## Listing of effective electron mass and band gap for crystals that contain aluminium

The table lists effective electron mass and band gap for 13 crystals that contain aluminium, calculated with PBEsol+D3 in SIESTA. The geometries are those relaxed beforehand with r2SCAN.

```
crystal     structure  electron mass (mₑ)  band gap (eV)
Al2SiO5           P-1                0.41           5.63
Al2O3            R-3c                0.38           6.19
Al3InO6            R3                0.36           3.67
AlInO3            R3c                0.28           2.39
Al2CdS4           I-4                0.26           2.79
AlIn3O6            R3                0.20           1.68
Al2Ga3InN6         R3                0.20           2.05
AlGaAg2S4         I-4                0.19           1.64
Al2In3P5        I-4m2                0.17           1.24
AlGaAg2Se4        I-4                0.10           0.88
AlGa2In3P6         Pm                0.10           1.15
AlGaAg2Te4        I-4                0.08           0.75
AlGa3As3P          Cm                0.08           1.04
```

Sorting by band gap roughly sorts by effective electron mass too: the larger the band gap, the larger the effective electron mass, on the whole. Compare Al2O3 with Al2SiO5: the band gap of Al2O3 is larger at 6.19 eV (against 5.63 eV), but its effective electron mass of 0.38 mₑ is smaller than the 0.41 mₑ of Al2SiO5. Going down the group, each step reduces the effective electron mass: AlGaAg2S4 0.19 mₑ, AlGaAg2Se4 0.10 mₑ, AlGaAg2Te4 0.08 mₑ. The mean effective electron mass is 0.33 mₑ for the 5 crystals that contain oxygen and 0.15 mₑ for all others.

Calculations like these leave open whether each crystal can actually be made. Some are purely hypothetical.